# Summary of mean nearest-neighbour distance and surface energy for films that contain lithium

This memo covers 6 films that contain lithium. Their mean nearest-neighbour distance and surface energy were calculated with UPET 0.3.1 using PET-OMAD-S, and the results are tabulated below.

```
crystal,crystal structure,film,mean nearest-neighbour distance (Å),surface energy (J/m²)
LiAg(10-10),R-3m,4.2 Å,2.6951,0.858
Li2Bi2Se3S(100),Imm2,11.2 Å,2.6526,0.180
LiB2C4(010),Amm2,7.9 Å,1.5514,3.792
Li2CdAg(100),F-43m,4.6 Å,2.7675,0.723
LiZnP(110),half-Heusler,6.1 Å,2.4078,0.726
LiNbO3(11-20),R3c,7.8 Å,1.8781,1.208
```

Of the crystals listed, Li2CdAg(100) has the largest mean nearest-neighbour distance (2.7675 Å) and LiB2C4(010) the smallest (1.5514 Å). There is a general tendency for the mean nearest-neighbour distance to be smaller where the surface energy is higher. This does not hold for every pair. LiAg(10-10) has the higher surface energy (0.858 J/m² against 0.180 J/m² for Li2Bi2Se3S(100)), yet its mean nearest-neighbour distance is larger: 2.6951 Å against 2.6526 Å.